## Table of density and formation energy for crystals that contain hafnium

This table covers 16 crystals that contain hafnium. Listed are density and formation energy, calculated at the BLYP level with VASP 6.6.1.

```
crystal   structure  density (g/cm³)  formation energy (eV/atom)
ZrHf3N4        Pmmm             11.6                      −1.686
Hf3TiN4        Pmmm             11.4                      −1.672
Zr3Hf3N8       R-3m              7.8                      −1.669
Hf3NbN4        Pmmm             11.9                      −1.487
ZrHfCN       P4/mmm              9.6                      −1.410
Hf2CN           R3m             10.1                      −1.135
Zr3HfC4      P4/mmm              7.8                      −1.020
Hf2AlN         R-3m             10.1                      −0.996
HfTi2N         Cmmm              7.8                      −0.972
HfMoCN          R3m             10.7                      −0.764
HfTa3C4      P4/mmm             13.4                      −0.764
HfTiSi        P-62m              7.9                      −0.598
HfMo2N         Cmmm             10.5                      −0.426
HfAl3        I4/mmm              6.0                      −0.388
HfW2N          Cmmm             15.2                      −0.309
HfSiC2          R3m              7.0                      −0.183
```

Formation energy does not follow density in any clear way across this table.